A survey of elastic constant C13, mean nearest-neighbour distance and elastic constant C12 in crystals that contain palladium

This table gathers the elastic constant C13, mean nearest-neighbour distance and elastic constant C12 of 17 crystals that contain palladium, all computed at the PBEsol level with the unnamed code.

| crystal | C13 (GPa) | mean nearest-neighbour distance (Å) | C12 (GPa) |
|---|---|---|---|
| TaPd3 (I4/mmm) | 184.3 | 2.739 | 214 |
| NiPd (P4/mmm) | 182.6 | 2.591 | 128 |
| Ta3Pd2 (I4/mmm) | 174.2 | 2.730 | 230 |
| Ta8Pd (I4/mmm) | 167.0 | 2.814 | 174 |
| NbPdSi (P-62m) | 161.7 | 2.501 | 141 |
| NbPd (P4/nmm) | 154.1 | 2.689 | 248 |
| NiPd2IrGe2 (P4/nmm) | 151.8 | 2.418 | 166 |
| CuPd2Sn (P4/mmm) | 145.1 | 2.704 | 134 |
| Ti3Pd2 (I4/mmm) | 127.2 | 2.643 | 134 |
| Ag2Pd7 (P-31m) | 126.0 | 2.746 | 144 |
| AgPd2Sn (P-6m2) | 97.6 | 2.680 | 128 |
| ThAl8Pd4 (I4/mmm) | 72.1 | 2.662 | 82 |
| Pd3Se2 (R32) | 66.7 | 2.514 | 109 |
| In4CuPd (P4/mmm) | 58.8 | 2.723 | 54 |
| Rb2AgPdF6 (I4/mmm) | 31.7 | 2.269 | 50 |
| Na2PdC2 (P-3m1) | 16.2 | 1.950 | 21 |
| Cs2PdC2 (P-3m1) | 10.2 | 2.213 | 18 |

Crystals with a higher elastic constant C12 tend, on the whole, to have a higher elastic constant C13 as well. The tendency does not hold everywhere. For NiPd2IrGe2, the elastic constant C12 is 166 GPa, above the 128 GPa of NiPd, but the elastic constant C13 of NiPd2IrGe2, 151.8 GPa, is lower than that of NiPd, 182.6 GPa.